Crystals that contain phosphorus: transverse speed of sound, volume per atom, density and estimated Vickers hardness

What follows is a table of 10 crystals that contain phosphorus. The transverse speed of sound, volume per atom, density and estimated Vickers hardness in it were calculated at the PBEsol level with VASP 6.6.1.

```
crystal	structure	transverse speed of sound (km/s)	volume per atom (Å³)	density (g/cm³)	estimated Vickers hardness (GPa)
Al3PN2	Imm2	5.168	13.073	2.962	12
GaP	Pa-3	3.576	18.358	4.554	9
Al6AsP5	Cm	4.145	20.851	2.599	7
AlGaInP3	Cm	3.320	21.829	3.860	6
Al4As3P	P-43m	3.475	22.273	3.389	6
Ga4Sb2AsP	Cm	2.687	24.708	5.278	6
GaIn3P4	Amm2	2.771	24.020	4.650	5
AlIn3P4	P-4m2	2.861	24.038	4.277	5
Al4Sb2AsP	Pm	3.029	25.324	3.749	5
AlGa2InSb3P	Pm	2.329	27.895	5.041	4
```

As a rough rule, crystals with a larger volume per atom here tend to have a lower estimated Vickers hardness, though not in every case. Compare Ga4Sb2AsP with GaIn3P4. Although Ga4Sb2AsP has the larger volume per atom, 24.708 Å³ against 24.020 Å³, its estimated Vickers hardness of 6 GPa is higher than that of GaIn3P4, 5 GPa. Of all the entries, AlGa2InSb3P has the lowest estimated Vickers hardness (4 GPa), while Al3PN2 has the highest (12 GPa). Among the 4 crystals that contain indium, the mean estimated Vickers hardness is 5 GPa. The remaining crystals give 8 GPa.

Not every crystal in this list can necessarily be made. Calculations of this kind cannot show that, and some of the entries exist only on paper.